# Transverse speed of sound, elastic constant C33 and formation energy in a set of crystals of space group P6_3/mmc that contain oxygen

The transverse speed of sound, elastic constant C33 and formation energy tabulated here were calculated for 10 crystals of space group P6_3/mmc that contain oxygen. The calculations used SevenNet-l3i5 and were run in SevenNet 0.13.0. Of the quantities tabulated, only the mean atomic mass is obtained from the formula rather than calculated.

\begin{tabular}{lrrrr}
\hline
crystal & mean atomic mass (u) & transverse speed of sound (km/s) & C33 (GPa) & formation energy (eV/atom) \\
\hline
Mg4Ga2O7 & 27 & 3.5 & 228 & -2.308 \\
YGaO3 & 41 & 3.5 & 226 & -2.698 \\
Mg2GaInO5 & 35 & 3.3 & 216 & -2.157 \\
Zn2AlInO5 & 39 & 3.1 & 268 & -1.906 \\
ScZn2InO5 & 41 & 3.0 & 220 & -2.007 \\
BaNbO3 & 56 & 3.0 & 204 & -2.681 \\
Zn4AlInO7 & 40 & 3.0 & 250 & -1.763 \\
GaBiO3 & 65 & 2.4 & 194 & -1.445 \\
GaInCu2O5 & 44 & 2.2 & 171 & -1.111 \\
GaInCd2O5 & 54 & 2.1 & 223 & -1.374 \\
\hline
\end{tabular}

Taken as a whole, the table suggests that a lower formation energy usually accompanies a higher transverse speed of sound. Mg2GaInO5 and BaNbO3 illustrate an exception: the transverse speed of sound of Mg2GaInO5 (3.3 km/s) is higher than that of BaNbO3 (3.0 km/s), but the formation energy of Mg2GaInO5 (-2.157 eV/atom) is higher than that of BaNbO3 (-2.681 eV/atom).